### Calculated effective hole mass and band gap for crystals of three elements

The table covers 10 crystals of three elements. Its columns give the effective hole mass and band gap, computed with PBE+U in Quantum ESPRESSO 7.5. The geometries come from an earlier relaxation with PBEsol.

```
crystal           hole mass (mₑ)  band gap (eV)
MnCdTe2 (P3m1)             0.213            0.9
MnCd2S3 (Imm2)             0.294            1.0
MgZn2Se3 (I-4m2)           0.327            1.8
FeSeS (P2_12_12)           0.519            0.9
FeSeS (P2/m)               0.522            0.6
MgZn2O3 (I-4m2)            0.717            1.9
Cu4BrN (P-43m)             0.916            1.1
Cu4NCl (P-43m)             0.982            1.2
Li2CrO4 (Cmcm)             1.967            2.6
Na2CrO4 (Cmcm)             3.443            2.9
```

Crystals with a larger effective hole mass tend to have a larger band gap as well. The rule is not strict. FeSeS (P2/m) and MnCd2S3 break the pattern. With 0.522 mₑ against 0.294 mₑ, FeSeS (P2/m) has the larger effective hole mass. Its band gap of 0.6 eV is smaller than the 1.0 eV of MnCd2S3. Another counter-example is Cu4BrN compared with MgZn2Se3. The larger effective hole mass belongs to Cu4BrN, with 0.916 mₑ against 0.327 mₑ. Even so, Cu4BrN has a band gap of 1.1 eV, which is smaller than the 1.8 eV of MgZn2Se3.